Band gaps, calculated for crystals that contain tin

This table holds calculated band gaps for 11 crystals that contain tin. The method was PBEsol, and the program was ABINIT. Relaxation of the structures was done earlier, with PBE. Mean atomic mass needs no calculation and is derived from the formula. Band gaps calculated with PBEsol are usually smaller than measured ones.

```
crystal,mean atomic mass (u),band gap (eV)
CuAg2Sn (Pmm2),99,0.00
MnFeSn4 (I422),98,0.00
SiSn (R-3m),73,0.00
ZnSnO2 (R3m),54,0.39
CaZr2SnS6 (P4/mmm),53,0.39
SnO2 (rutile),50,0.55
SnO2 (P3_221),50,1.79
SnO2 (Pbcn),50,0.86
Si6GeSn (P3m1),45,0.00
SiGe2SnO8 (Cmm2),35,1.34
SnCO4 (I-4),32,2.53
```

The 6 crystals that contain oxygen have a mean band gap of 1.24 eV, the others one of 0.08 eV. A higher mean atomic mass tends to go with a smaller band gap, with some exceptions. The tendency fails for ZnSnO2 and Si6GeSn: mean atomic mass 54 u against 45 u, band gap 0.39 eV against 0.00 eV. The crystal with the higher mean atomic mass, ZnSnO2, has the larger band gap.